# Crystals that contain oxygen compared by minimum direct gaps

This table summarises the minimum direct gaps of 12 crystals that contain oxygen. The values are not measured but were calculated with HSE06@PBE in GPAW. The structures used here are those obtained from a previous relaxation with LDA. It should be kept in mind that the mean atomic mass is determined by the formula, not by the calculations.

| crystal | structure | minimum direct gap (eV) | mean atomic mass (u) |
|---|---|---|---|
| LiAlH2CO5 | Imma | 7.527 | 12.8 |
| La2Si3O9 | P6_3/m | 7.051 | 36.1 |
| MgO | rock salt | 6.891 | 20.2 |
| Y2Si3O9 | P6_3/mcm | 6.728 | 29.0 |
| GaPO4 | C222_1 | 6.711 | 27.4 |
| Li2HfO3 | C2/m | 6.524 | 40.1 |
| Ca2TaAlO6 | I4/m | 6.026 | 38.4 |
| BaSrHf2O6 | Amm2 | 5.730 | 67.8 |
| Ba2SnO4 | I4/mmm | 5.131 | 65.3 |
| YAlO3 | P3m1 | 5.044 | 32.8 |
| LiLaSn2O6 | Pmm2 | 3.994 | 47.9 |
| SnO2 | Pbcn | 3.285 | 50.2 |

At the extremes of the table are LiAlH2CO5, whose minimum direct gap of 7.527 eV is the largest minimum direct gap listed, and SnO2, whose minimum direct gap of 3.285 eV is the smallest minimum direct gap. A larger minimum direct gap is, for the most part, accompanied by a lower mean atomic mass. La2Si3O9 departs from this trend. Its minimum direct gap is larger than that of GaPO4 (7.051 eV against 6.711 eV), yet its mean atomic mass is higher (36.1 u against 27.4 u). Although the minimum direct gap of Ba2SnO4 (5.131 eV) is close to that of YAlO3 (5.044 eV), their mean atomic mass differs markedly: 65.3 u against 32.8 u. Of the crystals in the table, 3 contain tin. Their mean minimum direct gap is 4.137 eV, while that of the remaining crystals is 6.470 eV. Whether all of these crystals can actually be made is not something calculations of this kind reveal, and several exist only on paper.